Calculated minimum direct gaps for a set of crystals that contain fluorine

Here we give the minimum direct gaps for 7 crystals that contain fluorine. These are calculated values, obtained with PBEsol in GPAW 26.7.0. All calculations start from structures previously relaxed with PBE. The mean atomic mass column needs no calculation, since it is fixed by the formula of each crystal.

| crystal | structure | mean atomic mass (u) | minimum direct gap (eV) |
|---|---|---|---|
| CsNbF6 | R-3 | 42.48 | 5.48 |
| BeF2 | P3_121 | 15.67 | 8.24 |
| LiMgF3 | Cmcm | 17.65 | 6.92 |
| TiTl2F6 | P-3m1 | 63.40 | 4.17 |
| Na2TiF6 | P-3m1 | 23.09 | 4.79 |
| CaF2 | fluorite | 26.02 | 7.18 |
| PbClF | P4/nmm | 87.22 | 3.28 |

At the two ends of the minimum direct gap range stand BeF2, at the top with 8.24 eV, and PbClF, at the bottom with 3.28 eV. There is a general trend for the minimum direct gap to fall as the mean atomic mass rises, although it does not hold for every crystal. The trend has exceptions. CsNbF6 has a higher mean atomic mass than Na2TiF6 (42.48 u against 23.09 u), yet its minimum direct gap, 5.48 eV, is larger than that of Na2TiF6, 4.79 eV.